So we have 10 crystals that contain mercury. For each, the table shows the Fermi velocity and density, calculated with r2SCAN. The code was VASP.

| crystal | mean Fermi velocity (×10⁵ m/s) | density (g/cm³) |
|---|---|---|
| HgS (NiAs type) | 4.095 | 8.908 |
| AuHgPd2 (Heusler) | 8.028 | 14.928 |
| AlHgO2 (R-3m) | 3.714 | 9.268 |
| HgSb3 (I4/mmm) | 10.547 | 8.783 |
| ZrHg3 (Cu3Au type) | 3.974 | 13.343 |
| NiHg2 (P4/mmm) | 5.890 | 13.010 |
| MgHg3 (Cu3Au type) | 11.661 | 11.576 |
| HgTe (rock salt) | 7.812 | 9.633 |
| Hg3Sb (Fm-3m) | 7.763 | 11.729 |
| NaHgF2 (R-3m) | 4.421 | 6.883 |

For the Fermi velocity, the two ends are MgHg3 at 11.661 ×10⁵ m/s and AlHgO2 at 3.714 ×10⁵ m/s. The Fermi velocity doesn't tell you much about the density here. They aren't related in any clear way.